## Crystals that contain sulfur: bulk modulus, Young's modulus, volume per atom and elastic constant C11

The table below lists bulk modulus, Young's modulus, volume per atom and elastic constant C11 for 12 crystals that contain sulfur. These are calculated values, obtained with Stillinger-Weber using LAMMPS 22 Jul 2025.

| crystal | bulk modulus (GPa) | Young's modulus (GPa) | volume per atom (Å³) | C11 (GPa) |
|---|---|---|---|---|
| Hg5Se2S3 (R3m) | 61.2 | 58 | 26.3 | 92 |
| Hg5SeS4 (R3m) | 64.8 | 62 | 25.7 | 97 |
| Zn4HgS5 (R3m) | 80.0 | 65 | 20.8 | 112 |
| ZnCd7Te4S4 (R3m) | 52.8 | 65 | 28.2 | 85 |
| Cd2Hg2TeS3 (P3m1) | 58.3 | 66 | 26.9 | 93 |
| CdHg2S3 (I-4m2) | 66.0 | 77 | 25.0 | 108 |
| Cd6TeSe3S2 (P31m) | 53.9 | 80 | 27.6 | 98 |
| ZnCd3Se3S (R3m) | 59.4 | 84 | 25.7 | 105 |
| Cd6TeS5 (P31m) | 57.6 | 90 | 26.2 | 108 |
| Zn4CdTe2S3 (R3m) | 90.8 | 95 | 24.2 | 162 |
| Zn2Cd3SeS4 (R3m) | 71.8 | 96 | 23.2 | 127 |
| Zn4Cd4SeS7 (P3m1) | 75.2 | 99 | 22.6 | 131 |

Zn4CdTe2S3 has the highest elastic constant C11, at 162 GPa, while ZnCd7Te4S4 has the lowest, at 85 GPa. If you compare volumes per atom and elastic constants C11, the crystals with the larger volumes per atom mostly have the lower elastic constants C11.

An example that does not fit is Zn4CdTe2S3 against Zn4HgS5: 24.2 Å³ against 20.8 Å³ in volume per atom, but 162 GPa against 112 GPa in elastic constant C11, so the elastic constant C11 of Zn4CdTe2S3 is higher. Splitting the table helps here: the 6 crystals that contain zinc average 120 GPa in elastic constant C11, the others 99 GPa.